The table below lists the minimum direct gap, mean nearest-neighbour distance and ionisation energy of 9 films that contain selenium, all calculated with PBE in GPAW 26.7.0.

| crystal | crystal structure | film | minimum direct gap (eV) | mean nearest-neighbour distance (Å) | ionisation energy (eV) |
|---|---|---|---|---|---|
| Cs2Rb2Se3S3(010) | Cm | 11.9 Å | 1.087 | 2.72 | 4.439 |
| SnPbSe2(11-20) | R-3m | 4.3 Å | 1.410 | 2.79 | 4.687 |
| CdSn2Te2Se(010) | P2_1/m | 6.6 Å | 0.549 | 2.77 | 4.844 |
| CuSbSe2(010) | Pnma | 6.1 Å | 0.883 | 2.44 | 4.961 |
| Cd2TeSe(11-20) | P3m1 | 9.1 Å | 1.482 | 2.68 | 5.590 |
| In2CdSe4(101) | I-42m | 10.6 Å | 1.021 | 2.57 | 5.758 |
| MgZn2SeS2(100) | I-4m2 | 4.0 Å | 2.654 | 2.32 | 5.939 |
| MgZnSeS(11-20) | P3m1 | 6.1 Å | 2.664 | 2.37 | 6.025 |
| GeSe2(110) | I-42d | 8.6 Å | 1.515 | 2.32 | 6.109 |

There is a general tendency for the mean nearest-neighbour distance to be smaller in crystals whose ionisation energy is higher, with some exceptions. One exception to this is SnPbSe2(11-20), which has a higher ionisation energy than Cs2Rb2Se3S3(010) (4.687 eV against 4.439 eV), yet its mean nearest-neighbour distance of 2.79 Å is larger than the 2.72 Å of Cs2Rb2Se3S3(010).